# Computed surface energy and mean nearest-neighbour distance for films with (0001) faces

The surface energy and mean nearest-neighbour distance given here for 8 films with (0001) faces are results of MACE-MPA-0 calculations run in MACE.

| crystal | crystal structure | film | surface energy (J/m²) | mean nearest-neighbour distance (Å) |
|---|---|---|---|---|
| MoPb2(0001) | P6_422 | 5.0 Å | 0.10 | 2.763 |
| Na3Sb(0001) | P6_3/mmc | 14.3 Å | 0.25 | 3.127 |
| Rh(0001) | hcp | 8.7 Å | 1.80 | 2.712 |
| Ti(0001) | hcp | 7.0 Å | 1.82 | 2.779 |
| VSi2(0001) | P6_422 | 8.5 Å | 1.93 | 2.473 |
| TaNb2Ru9(0001) | P-3m1 | 20.0 Å | 2.23 | 2.704 |
| Fe2Ni(0001) | CdI2 type | 4.8 Å | 2.30 | 2.376 |
| Co3Mo(0001) | P6_3/mmc | 8.2 Å | 2.51 | 2.473 |

Among these crystals, the surface energy is highest for Co3Mo(0001) (2.51 J/m²) and lowest for MoPb2(0001) (0.10 J/m²). In general, the surface energy is lower where the mean nearest-neighbour distance is larger.

Compared with MoPb2(0001), Na3Sb(0001) goes against the tendency. Its mean nearest-neighbour distance is larger (3.127 Å against 2.763 Å), but its surface energy is higher (0.25 J/m² against 0.10 J/m²). Although MoPb2(0001) and Ti(0001) are close in mean nearest-neighbour distance (2.763 Å against 2.779 Å), their surface energies are 0.10 J/m² and 1.82 J/m².